### Calculated minimum optical phonon frequency and band gap for crystals that contain silver

This table covers 11 crystals that contain silver. It gives their minimum optical phonon frequency and band gap, calculated with PBE+D3. The program was SIESTA 5.4.2.

| crystal | min. optical phonon at Γ (cm⁻¹) | band gap (eV) |
|---|---|---|
| Li2Ag2TeSe (P4mm) | 53 | 0.3 |
| CsAgF2 (P4/mmm) | -133 | 1.6 |
| LiAgCl2 (R-3m) | 72 | 2.7 |
| K2Ag2TeSe (P4mm) | 21 | 0.7 |
| LiAgO (I4/mmm) | 54 | 1.1 |
| Na2Ag2TeSe (P4mm) | 54 | 0.3 |
| Ag2BrF (P4/nmm) | 17 | 0.6 |
| InAgTeS (I2_12_12_1) | 13 | 0.4 |
| Ag2BrCl (P4/nmm) | 12 | 0.9 |
| InAgI4 (P2/m) | 41 | 0.5 |
| NaAgBrCl (R3m) | 68 | 2.5 |

Crystals that contain chlorine: 3 entries, mean band gap 2.0 eV. All others: mean band gap 0.7 eV. No consistent relation between the minimum optical phonon frequency and the band gap appears in this set. The table marks imaginary frequencies with a negative sign. One such frequency is enough: the structure is not stable in this form. Not every crystal here has been made. Calculations of this kind cannot tell which ones can be.